## A table of shear modulus, volume per atom and Debye temperature for crystals of space group Fmm2

Here we collect the shear modulus, volume per atom and Debye temperature of 8 crystals of space group Fmm2. Every value was calculated with PET-OMat-S, using UPET.

| crystal | shear modulus (GPa) | volume per atom (Å³) | elastic Debye temperature (K) |
|---|---|---|---|
| In3Au12Sb | 12.9 | 19.150 | 116 |
| Co2Sn3Pb | 44.7 | 19.253 | 264 |
| Ti2V2SiGe3 | 58.8 | 15.099 | 418 |
| CoNi12PdPt2 | 71.2 | 11.788 | 372 |
| Ni3W4 | 78.3 | 13.944 | 313 |
| PtRh7 | 79.3 | 14.313 | 337 |
| FeCo2NiB2 | 103.3 | 8.791 | 580 |
| Fe3CoB2 | 123.8 | 8.950 | 642 |

A larger volume per atom mostly goes with a lower shear modulus in this table, although the trend is not strict. Not all crystals follow this pattern. The volume per atom is larger for PtRh7 (14.313 Å³) than for CoNi12PdPt2 (11.788 Å³), whereas the shear modulus of PtRh7 (79.3 GPa) is higher than that of CoNi12PdPt2 (71.2 GPa). Of all the crystals in the table, Fe3CoB2 has the highest shear modulus at 123.8 GPa, while In3Au12Sb has the lowest shear modulus at 12.9 GPa.